**Density and volume per atom across a set of crystals of three elements**

VASP was used with PBEsol to calculate density and volume per atom. The calculations cover 11 crystals of three elements. The table below gives the results. The chemical formula alone gives the mean atomic mass. It is listed for reference, not as a calculated result.

| crystal | density (g/cm³) | volume per atom (Å³) | mean atomic mass (u) |
|---|---|---|---|
| La2Si2O7 (Cmc2_1) | 5.956 | 11.304 | 41 |
| Mg3CdO4 (C2/m) | 5.004 | 10.342 | 31 |
| Fe3Co4Ni5 (P2/m) | 9.135 | 10.554 | 58 |
| Al3NiCu (I4mm) | 5.114 | 13.196 | 41 |
| VPtTe4 (P2/m) | 8.410 | 24.892 | 126 |
| CoNi4Si5 (Cmmm) | 6.640 | 10.857 | 43 |
| Ba2CdSe3 (Pnma) | 5.709 | 30.251 | 104 |
| Cd2As2O7 (Fd-3m) | 6.781 | 10.834 | 44 |
| Ga2HgSe2 (R-3m) | 6.302 | 26.243 | 100 |
| AlPN2 (R3m) | 3.464 | 10.302 | 21 |
| Ag5Au4Sn3 (P3m1) | 12.575 | 18.524 | 140 |

In this table, a higher mean atomic mass tends to go with a higher density. The tendency has exceptions. Compare Ba2CdSe3 with CoNi4Si5. The mean atomic mass is 104 u for Ba2CdSe3 and 43 u for CoNi4Si5, so it is higher for Ba2CdSe3. The density is 5.709 g/cm³ for Ba2CdSe3 and 6.640 g/cm³ for CoNi4Si5, which is lower for Ba2CdSe3. Although the atoms of Ba2CdSe3 are heavier than those of CoNi4Si5, Ba2CdSe3 has the lower density. This follows from the larger room its atoms occupy, with a volume per atom of 30.251 Å³ against 10.857 Å³. Of all crystals in the table, Ag5Au4Sn3 has the highest density, with 12.575 g/cm³. AlPN2 has the lowest, with 3.464 g/cm³.